## Table of volume per atom, effective electron mass and density for crystals that contain aluminium

Calculations with RPBE in SIESTA 5.4.2 give the volume per atom, effective electron mass and density of the 6 crystals that contain aluminium shown in the table. Unlike the other quantities, the mean atomic mass is taken from the formula rather than calculated.

```
crystal    structure  volume per atom (Å³)  electron mass (mₑ)  mean atomic mass (u)  density (g/cm³)
AlInO3           R3c                10.755                0.26                    38              5.9
Al2AsP           R3m                22.833                0.35                    40              2.9
AlGaO3           R32                 9.654                0.29                    29              5.0
ZnAl4CdO8      F-43m                10.591                0.31                    30              4.6
AlIn3N4           Cm                15.063                0.06                    53              5.9
AlGaO3           R3m                10.087                0.29                    29              4.8
```

In most cases the mean atomic mass is higher where the volume per atom is larger. Al2AsP departs from this: its volume per atom is larger than that of AlIn3N4 (22.833 Å³ against 15.063 Å³), yet its mean atomic mass is lower (40 u against 53 u). Of the crystals listed, Al2AsP has the largest volume per atom (22.833 Å³) and AlGaO3 (R32) the smallest volume per atom (9.654 Å³).